Calculated band gap on the k-point mesh and maximum atomic spin moment for crystals that contain potassium

Here are 6 crystals that contain potassium with their band gap on the k-point mesh and maximum atomic spin moment, calculated with r2SCAN using VASP. For the geometries, I used structures relaxed with PBE+U. Gaps under 0.1 eV are given as zero. The mean atomic mass in the table is not a calculated result. It follows directly from the formula.

| crystal | gap on the k-point mesh (eV) | max. spin moment of an atom (μB) | mean atomic mass (u) |
|---|---|---|---|
| K2NaCoF6 (I4/mmm) | 1.1 | 3.24 | 27 |
| K2AlCoF7 (Imma) | 2.0 | 2.78 | 27 |
| K2Zn2Co4O7 (P4_2/mnm) | 0.8 | 2.55 | 37 |
| K2Co6O7 (Pnnm) | 1.1 | 2.54 | 36 |
| KMgNiF6 (Imma) | 1.0 | 2.19 | 26 |
| Rb2K2Co3O6 (C2/m) | 0.1 | 1.57 | 40 |

Crystals with a larger band gap on the k-point mesh mostly have a larger maximum atomic spin moment as well, though not in every case. K2AlCoF7 doesn't follow this. Its band gap on the k-point mesh is larger than that of K2NaCoF6 (2.0 eV against 1.1 eV), yet its maximum atomic spin moment, 2.78 μB, is smaller than the 3.24 μB of K2NaCoF6.

Taking the 3 crystals that contain oxygen, the mean band gap on the k-point mesh is 0.7 eV, against 1.4 eV for the rest. The largest band gap on the k-point mesh belongs to K2AlCoF7 (2.0 eV), while Rb2K2Co3O6 has the smallest (0.1 eV).

These results don't settle which of the crystals can be made. A few of them exist only on paper.